### Scandium vacancies: calculated maximum shift of a host atom and outward shift of the neighbours

For 13 scandium vacancies I calculated the maximum shift of a host atom and outward shift of the neighbours with SevenNet-l3i5, running the calculations in SevenNet 0.13.0. The results are in the table that follows.

\begin{tabular}{lrrrr}
\hline
crystal & crystal structure & defect & max. shift of a host atom (Å) & mean outward shift of neighbours (Å) \\
\hline
Sc2P3H3O9 & P6\_3/m & Sc vacancy, cell of 33 atoms & 0.885 & 0.5 \\
YSc2AlN4 & C2/m & Sc vacancy, cell of 31 atoms & 0.309 & 0.2 \\
ScInO3 & R-3 & Sc vacancy, cell of 39 atoms & 0.218 & 0.2 \\
Sc2O3 & C2/m & Sc vacancy (site 3 of 3), cell of 44 atoms & 0.227 & 0.2 \\
Sc3InN4 & C2/m & Sc vacancy (site 1 of 4), cell of 31 atoms & 0.187 & 0.2 \\
Sc5InN6 & P-3m1 & Sc vacancy (site 1 of 3), cell of 35 atoms & 0.169 & 0.2 \\
Sc4AlInN6 & Cm & Sc vacancy (site 3 of 4), cell of 35 atoms & 0.206 & 0.2 \\
ScGa2InO6 & R3 & Sc vacancy, cell of 39 atoms & 0.384 & 0.1 \\
Sc3Al2N5 & R-3m & Sc vacancy (site 1 of 2), cell of 39 atoms & 0.118 & 0.1 \\
Sc5Si3 & P6\_3/mcm & Sc vacancy (15-fold site), cell of 31 atoms & 0.167 & 0.0 \\
ScAu3 & P6\_3/mmc & Sc vacancy, cell of 23 atoms & 0.044 & 0.0 \\
ScNiSb & half-Heusler & Sc vacancy, cell of 23 atoms & 0.032 & 0.0 \\
Sc2MnSe4 & spinel & Sc vacancy, cell of 27 atoms & 0.180 & 0.0 \\
\hline
\end{tabular}

I find the largest maximum shift of a host atom for the Sc vacancy in Sc2P3H3O9, 0.885 Å, and the smallest for the Sc vacancy in ScNiSb, 0.032 Å. On the whole, the maximum shift of a host atom is larger where the outward shift of the neighbours is larger, though not in every case.

Compare the Sc vacancy in Sc3InN4 with the Sc vacancy in ScGa2InO6. Although the Sc vacancy in Sc3InN4 has the larger outward shift of the neighbours, 0.2 Å against 0.1 Å, its maximum shift of a host atom of 0.187 Å is smaller than that of the Sc vacancy in ScGa2InO6, 0.384 Å. The tendency is likewise broken by the Sc vacancy in Sc3Al2N5 and the Sc vacancy in Sc2MnSe4: the outward shift of the neighbours is larger for the Sc vacancy in Sc3Al2N5 (0.1 Å) than for the Sc vacancy in Sc2MnSe4 (0.0 Å), but the maximum shift of a host atom is smaller for the Sc vacancy in Sc3Al2N5 (0.118 Å) than for the Sc vacancy in Sc2MnSe4 (0.180 Å). The 4 crystals that contain oxygen have a mean maximum shift of a host atom of 0.428 Å, the others one of 0.157 Å.